# Computed formation energy, transverse speed of sound, bulk modulus and Young's modulus: crystals that contain silicon

For 8 crystals that contain silicon, the formation energy, transverse speed of sound, bulk modulus and Young's modulus were calculated with PBEsol. The calculations were run in the unnamed plane-wave code, and the results are collected in the table.

| crystal | structure | formation energy (eV/atom) | transverse speed of sound (km/s) | bulk modulus (GPa) | Young's modulus (GPa) |
|---|---|---|---|---|---|
| CdAu2SiTe4 | I-42m | −0.070 | 1.50 | 54.61 | 44 |
| Si5Ge6Sn | C2 | 0.037 | 3.46 | 75.25 | 126 |
| Si7C | Pm | 0.160 | 5.07 | 105.24 | 161 |
| La2SiGeO7 | Cm | −2.908 | 2.39 | 107.51 | 77 |
| NiSiGe | P4/mmm | −0.341 | 2.60 | 138.67 | 115 |
| Pd3PtSi4 | Pm | −0.658 | 2.85 | 176.72 | 191 |
| Zn2SiO4 | Pbam | −1.956 | 3.51 | 184.86 | 190 |
| TiWSiC | Pmm2 | −0.205 | 2.96 | 209.24 | 203 |

Crystals with a higher Young's modulus tend to have a higher bulk modulus as well. An exception is found for Si5Ge6Sn and La2SiGeO7: the Young's modulus of Si5Ge6Sn is higher (126 GPa against 77 GPa), yet its bulk modulus is lower (75.25 GPa against 107.51 GPa). A further exception is seen for Si7C and NiSiGe, where Si7C has the higher Young's modulus (161 GPa vs. 115 GPa) while its bulk modulus, 105.24 GPa, is lower than that of NiSiGe, 138.67 GPa. A mean Young's modulus of 106 GPa is found for the 3 crystals that contain germanium, compared with 158 GPa for the rest. For TiWSiC, a Young's modulus of 203 GPa is calculated, which is the highest in the table. The lowest Young's modulus is that of CdAu2SiTe4, 44 GPa.